### Crystals that contain arsenic: density, volume per atom and minimum optical phonon frequency

This table lists density, volume per atom and minimum optical phonon frequency for 10 crystals that contain arsenic. All values were calculated with GFN1-xTB in tblite.

| crystal | density (g/cm³) | volume per atom (Å³) | min. optical phonon at Γ (cm⁻¹) |
|---|---|---|---|
| B8AsPN6 (Pmm2) | 2.83 | 10.1 | -319.86 |
| Al2Ga4As3P3 (Pm) | 3.98 | 22.6 | 49.84 |
| Al2Ga2As3P (Pm) | 4.15 | 22.5 | 59.40 |
| Al2Ga4As5N (P3m1) | 4.68 | 21.3 | 28.47 |
| Ga4As3P (R3m) | 4.70 | 23.6 | 42.89 |
| Ga3AlAs4 (I-42m) | 4.76 | 23.4 | 58.78 |
| Al2Ga5SbAs6 (R3m) | 4.81 | 24.0 | 17.34 |
| In4AsP3 (Pmm2) | 4.83 | 26.9 | 36.65 |
| In5As3P2 (Cm) | 5.22 | 27.4 | 24.72 |
| GaIn3AsN3 (P3m1) | 6.14 | 17.9 | 23.07 |

The minimum optical phonon frequencies and the densities in this table are not clearly related. The 3 crystals that contain nitrogen have a mean minimum optical phonon frequency of -89.44 cm⁻¹. The others have a mean of 41.37 cm⁻¹. The minimum optical phonon frequency ranges from -319.86 cm⁻¹ for B8AsPN6 to 59.40 cm⁻¹ for Al2Ga2As3P.

In the phonon table, imaginary frequencies are listed with a minus sign. Any entry of this kind means the structure is not stable in this form. Whether all of these crystals can be made is not shown by these calculations. Some have never been made.